## Crystals of space group P-4m2 compared by density and mean nearest-neighbour distance

With PBEsol in Quantum ESPRESSO, we calculate the density and mean nearest-neighbour distance of 10 crystals of space group P-4m2 and list them below. We obtain the mean atomic mass from the formula alone, not from the calculations.

```
crystal      density (g/cm³)  mean nearest-neighbour distance (Å)  mean atomic mass (u)
AlB2N3                  3.46                               1.6610                 15.10
Si2GeC                  3.93                               2.0595                 35.20
SiGeSn2C4               6.01                               2.0120                 48.27
MgZnSe2                 4.26                               2.4802                 61.91
MgScInC2                4.37                               2.2815                 41.62
MgCdSe2                 4.50                               2.5874                 73.66
CdPbS2                  5.44                               2.6103                 95.93
HgPbTe2                 6.82                               2.9118                165.75
Ga3CuAs2Te2             5.68                               2.4910                 84.72
MgHgSe2                 5.79                               2.5920                 95.71
```

We find the largest mean nearest-neighbour distance for HgPbTe2, at 2.9118 Å, and the smallest mean nearest-neighbour distance for AlB2N3, at 1.6610 Å. Where the mean atomic mass is higher, the mean nearest-neighbour distance tends to be larger too. SiGeSn2C4 and Si2GeC break the tendency. The mean atomic mass is higher for SiGeSn2C4 (48.27 u, against 35.20 u), while the mean nearest-neighbour distance is smaller for SiGeSn2C4 (2.0120 Å, against 2.0595 Å). Each step down the group raises the mean nearest-neighbour distance: MgZnSe2 2.4802 Å, MgCdSe2 2.5874 Å, MgHgSe2 2.5920 Å.